## Computed surface energy and mean nearest-neighbour distance for films with (0001) faces

For 10 films with (0001) faces, the table gives the surface energy and mean nearest-neighbour distance as calculated with PBE in VASP.

\begin{tabular}{lrrrr}
\hline
crystal & crystal structure & film & surface energy (J/m²) & mean nearest-neighbour distance (Å) \\
\hline
Ti(0001) & P6/mmm & 7.5 Å & 2.46 & 2.706 \\
Zr(0001) & P6/mmm & 11.5 Å & 2.01 & 2.992 \\
ScZn3(0001) & P6\_3/mmc & 6.6 Å & 1.07 & 2.765 \\
AlGaO3(0001) & R-3 & 8.9 Å & 0.91 & 1.873 \\
ScAu3(0001) & P6\_3/mmc & 4.8 Å & 0.87 & 2.776 \\
Ga2O3(0001) & R-3c & 6.8 Å & 0.83 & 1.887 \\
Ag(0001) & hcp & 19.1 Å & 0.75 & 2.921 \\
Te(0001) & P3\_121 & 13.9 Å & 0.46 & 2.817 \\
MgCd3(0001) & P6\_3/mmc & 7.6 Å & 0.41 & 3.146 \\
ZnSnO3(0001) & R-3 & 19.1 Å & 0.35 & 2.030 \\
\hline
\end{tabular}

Of all entries, Ti(0001) has the highest surface energy and ZnSnO3(0001) the lowest surface energy, with 2.46 J/m² and 0.35 J/m². In this set, the surface energy does not follow the mean nearest-neighbour distance in any clear way.